For 9 crystals that contain vanadium, the density of states near the Fermi level, maximum atomic spin moment and degree of spin polarisation near the Fermi level were obtained from PBEsol calculations carried out with CP2K, and the results are collected in the following table. Before the calculations, the structures were relaxed with r2SCAN. The mean atomic mass is not a result of the calculations but follows directly from the chemical formula.

| crystal | structure | DOS within 0.2 eV of the Fermi level (states/eV per atom) | max. spin moment of an atom (μB) | degree of spin polarisation (%) | mean atomic mass (u) |
|---|---|---|---|---|---|
| SrVO3 | cubic perovskite | 0.3 | 0.28 | 13 | 37.3 |
| Ba2VPN4 | P4mm | 0.2 | 0.98 | 10 | 51.6 |
| VPb2O4 | I4/mmm | 0.3 | 1.08 | 88 | 75.6 |
| HfVO4 | Cmmm | 0.5 | 1.15 | 100 | 48.9 |
| VO2 | P4_2/mnm | 0.5 | 1.20 | 97 | 27.6 |
| TaVN2 | P4/mmm | 0.7 | 1.34 | 34 | 65.0 |
| VHO2 | Cmcm | 0.6 | 2.09 | 100 | 21.0 |
| VCrO3 | R3c | 0.7 | 3.21 | 100 | 30.2 |
| VMnO3 | R3c | 0.6 | 4.33 | 97 | 30.8 |

- A larger maximum atomic spin moment is usually accompanied by a higher density of states near the Fermi level in this table.
- Not every pair follows the trend. VMnO3, whose maximum atomic spin moment is larger than that of TaVN2 (4.33 μB versus 1.34 μB), has a density of states near the Fermi level of 0.6 states/eV per atom, which is lower than the 0.7 states/eV per atom found for TaVN2.
- Among the crystals in the table, VMnO3 has the largest maximum atomic spin moment, at 4.33 μB, while SrVO3 has the smallest, at 0.28 μB.